## Table of band gaps for crystals of three elements

Calculations with HSE06+D3(BJ), performed in the unnamed plane-wave code, yield the band gaps of the 8 crystals of three elements listed below. Structural relaxation preceded the calculations and was carried out with PBEsol. No calculation enters the mean atomic mass, which is given by the formula of each crystal.

```
crystal  structure  band gap (eV)  mean atomic mass (u)
Y3InN4        C2/m            2.0                    55
K2WCl6       Fm-3m            0.0                    53
HfGeO4     P-42_1m            4.4                    53
AlIn2N3     Cmc2_1            2.1                    50
Ga3InN4       C2/m            2.0                    48
LiNbO3         R3c            5.0                    30
V2ZnO6          C2            4.1                    29
ScAlO3        R-3c            5.8                    24
```

Crystals with a higher mean atomic mass tend to have a smaller band gap. A counterexample is provided by HfGeO4 and Ga3InN4. The mean atomic mass is 53 u for HfGeO4 and 48 u for Ga3InN4, so that of HfGeO4 is higher. The band gap is 4.4 eV for HfGeO4 and 2.0 eV for Ga3InN4, so that of HfGeO4 is larger. Of all crystals listed, ScAlO3 has the largest band gap (5.8 eV) and K2WCl6 the smallest (0.0 eV).